We worked through 18 carbon-doped crystals that contain nitrogen in MACE, computing the distance to the site's neighbours and substitution energy of each with MACE-MPA-0, and the results went into the table below.

| crystal | crystal structure | defect | mean distance to neighbours (Å) | substitution energy (eV) |
|---|---|---|---|---|
| GeN2 | Pa-3 | C-doped, cell of 24 atoms | 1.46 | 0.56 |
| BN | zinc blende | C-doped, cell of 54 atoms | 1.57 | 2.68 |
| B4PN3 | Cm | C-doped, cell of 32 atoms | 1.64 | 1.79 |
| Si5GeN8 | Cc | C-doped, cell of 28 atoms | 1.78 | 2.71 |
| Ge2SiN4 | I-42d | C-doped, cell of 28 atoms | 1.87 | 2.23 |
| SiGe5N8 | R-3m | C-doped, cell of 28 atoms | 1.93 | 2.48 |
| Al2GaIn3N6 | Cm | C-doped, cell of 24 atoms | 1.94 | 2.63 |
| GaN | wurtzite | C-doped, −0.75% biaxial strain in the (0001) plane, cell of 36 atoms | 1.94 | 2.68 |
| AlGa2N3 | P3m1 | C-doped, cell of 24 atoms | 1.94 | 3.17 |
| Hf3Ge3N8 | R3 | C-doped, cell of 28 atoms | 1.96 | 1.54 |
| YScAl4N6 | Cm | C-doped, cell of 36 atoms | 1.99 | 3.40 |
| AlGaAsN | P3m1 | C-doped, cell of 36 atoms | 2.01 | 2.15 |
| Sn3N4 | P6_3/m | C-doped, cell of 28 atoms | 2.09 | 1.98 |
| Ti2InN3 | P-3m1 | C-doped, cell of 24 atoms | 2.22 | 1.71 |
| HfN | NiAs type | C-doped, cell of 48 atoms | 2.26 | 1.50 |
| Zr4HfN5 | R-3m | C-doped, cell of 30 atoms | 2.29 | 1.27 |
| ZrHfN2 | Pmma | C-doped, cell of 32 atoms | 2.29 | 1.44 |
| YSc2N3 | P-3m1 | C-doped, cell of 24 atoms | 2.37 | 3.60 |

Knowing the distance to the site's neighbours of a crystal in this set told us little about its substitution energy. The 4 crystals that contain hafnium had a mean distance to the site's neighbours of 2.20 Å, compared with 1.91 Å for the others.

We treated the defects as neutral. Their energies assumed that atoms were exchanged with the pure elements.